For 6 crystals that contain rubidium, the band gap and maximum atomic spin moment were computed at the PBE level with GPAW. The results are collected in the table. The crystal structures were relaxed beforehand with PBEsol. The mean atomic mass is not a result of the calculations but follows directly from the formula.

```
crystal             band gap (eV)  max. spin moment of an atom (μB)  mean atomic mass (u)
RbMnSb (P4/nmm)             0.659                              3.69                 87.39
Rb3CrBr6 (I4/mmm)           1.456                              2.73                 78.78
Rb2VAsP (Immm)              0.000                              1.70                 65.55
RbKCu2Br3Cl3 (Cm)           0.000                              0.06                 59.77
Rb4MoPbCl12 (R-3m)          0.000                              1.47                 59.47
Rb3CrF6 (I4/mmm)            2.110                              2.70                 42.24
```

Where the band gap is larger, the maximum atomic spin moment is, as a rule, larger too. An exception is formed by Rb3CrF6 and RbMnSb: the band gap of Rb3CrF6 (2.110 eV) is larger than that of RbMnSb (0.659 eV), yet its maximum atomic spin moment (2.70 μB) is smaller than that of RbMnSb (3.69 μB).

Measured band gaps are usually larger than those calculated with PBE.